The following table holds calculated values. It gives the density and mean nearest-neighbour distance for 7 crystals of space group I4/mmm. The calculations used CHGNet 0.3.0 in the chgnet package. The column for mean atomic mass needs no calculation. It is taken from the chemical formula.

```json
[
  {"crystal": "Sr2RhO4", "density (g/cm³)": 5.724, "mean nearest-neighbour distance (Å)": 2.14, "mean atomic mass (u)": 48.9},
  {"crystal": "Ba2GeO4", "density (g/cm³)": 6.296, "mean nearest-neighbour distance (Å)": 2.19, "mean atomic mass (u)": 58.8},
  {"crystal": "Sr2ZrO4", "density (g/cm³)": 4.894, "mean nearest-neighbour distance (Å)": 2.19, "mean atomic mass (u)": 47.2},
  {"crystal": "CoNi2Si6", "density (g/cm³)": 4.882, "mean nearest-neighbour distance (Å)": 2.31, "mean atomic mass (u)": 38.3},
  {"crystal": "BaFe2As2", "density (g/cm³)": 6.582, "mean nearest-neighbour distance (Å)": 2.54, "mean atomic mass (u)": 79.8},
  {"crystal": "LaCu2Si2", "density (g/cm³)": 6.222, "mean nearest-neighbour distance (Å)": 2.59, "mean atomic mass (u)": 64.4},
  {"crystal": "VIr3", "density (g/cm³)": 18.515, "mean nearest-neighbour distance (Å)": 2.71, "mean atomic mass (u)": 156.9}
]
```

Among these crystals, the density is highest for VIr3 (18.515 g/cm³). It is lowest for CoNi2Si6 (4.882 g/cm³). In most cases, the crystal with the higher mean atomic mass also has the higher density. LaCu2Si2 and Ba2GeO4 form an exception. LaCu2Si2 has the higher mean atomic mass of the two, with 64.4 u against 58.8 u. Its density, however, is lower, with 6.222 g/cm³ against 6.296 g/cm³. Density is the mean atomic mass divided by the volume per atom. With mass in u and volume in Å³, multiply by 1.6605 to get g/cm³.